## Titanium vacancies in crystals that contain nitrogen: maximum shift of a host atom, defect formation energy and outward shift of the neighbours

The table lists the maximum shift of a host atom, defect formation energy and outward shift of the neighbours of 9 titanium vacancies in crystals that contain nitrogen. All values were calculated with PET-OMat-S in UPET 0.3.1.

<table>
<tr><th>crystal</th><th>crystal structure</th><th>defect</th><th>max. shift of a host atom (Å)</th><th>defect formation energy (eV)</th><th>mean outward shift of neighbours (Å)</th></tr>
<tr><td>Sc3TiN4</td><td>Pm-3m</td><td>Ti vacancy, cell of 31 atoms</td><td>0.22</td><td>3.939</td><td>0.22</td></tr>
<tr><td>HfTi2CN2</td><td>Imm2</td><td>Ti vacancy (site 2 of 2), cell of 29 atoms</td><td>0.13</td><td>4.156</td><td>0.10</td></tr>
<tr><td>Hf2TiCN2</td><td>P-3m1</td><td>Ti vacancy, cell of 23 atoms</td><td>0.10</td><td>3.338</td><td>0.10</td></tr>
<tr><td>HfTi3CN3</td><td>R3m</td><td>Ti vacancy (site 1 of 3), +4.5% biaxial strain in the (0001) plane, cell of 31 atoms</td><td>0.11</td><td>3.141</td><td>0.10</td></tr>
<tr><td>HfTi4N5</td><td>C2/m</td><td>Ti vacancy (site 2 of 2), cell of 29 atoms</td><td>0.13</td><td>2.997</td><td>0.09</td></tr>
<tr><td>Ti3WN4</td><td>P-3m1</td><td>Ti vacancy (site 2 of 2), cell of 31 atoms</td><td>0.21</td><td>2.794</td><td>0.08</td></tr>
<tr><td>Ti4In2CN</td><td>P-3m1</td><td>Ti vacancy (next to 3 C), cell of 31 atoms</td><td>0.08</td><td>4.545</td><td>0.08</td></tr>
<tr><td>TiNbCN</td><td>P4/mmm</td><td>Ti vacancy, cell of 31 atoms</td><td>0.08</td><td>3.534</td><td>0.06</td></tr>
<tr><td>TiN</td><td>I4/mmm</td><td>Ti vacancy, −1% biaxial strain in the (001) plane, cell of 31 atoms</td><td>0.06</td><td>−0.404</td><td>0.03</td></tr>
</table>

The largest outward shift of the neighbours in the table belongs to the Ti vacancy in Sc3TiN4, at 0.22 Å. The smallest belongs to the Ti vacancy in TiN, at 0.03 Å. Crystals with a larger maximum shift of a host atom mostly have a larger outward shift of the neighbours as well. Compare the Ti vacancy in Ti3WN4 with the Ti vacancy in Hf2TiCN2. The Ti vacancy in Ti3WN4 has a maximum shift of a host atom of 0.21 Å, the Ti vacancy in Hf2TiCN2 one of 0.10 Å. Still, the Ti vacancy in Ti3WN4 has a smaller outward shift of the neighbours, with 0.08 Å against 0.10 Å.